Below are the surface energy and mean nearest-neighbour distance of 6 films that contain titanium. The values are results of MACE-MPA-0 calculations carried out with MACE.

```
crystal,crystal structure,film,surface energy (J/m²),mean nearest-neighbour distance (Å)
HfTiCN(11-20),R3m,7.9 Å,2.96,2.089
TiNbB2(010),Amm2,9.8 Å,3.13,2.075
Ti2Si3Ge(100),C2,8.5 Å,1.67,2.564
TiTaC2(10-10),R-3m,4.5 Å,3.69,2.029
TiCoSi(10-10),P-62m,15.6 Å,2.71,2.409
TiFe(110),CsCl type,6.2 Å,2.43,2.509
```

The highest surface energy in the table is that of TiTaC2(10-10), 3.69 J/m², and the lowest is that of Ti2Si3Ge(100), 1.67 J/m². Without exception, the crystals sorted by surface energy appear in the opposite order to that by mean nearest-neighbour distance.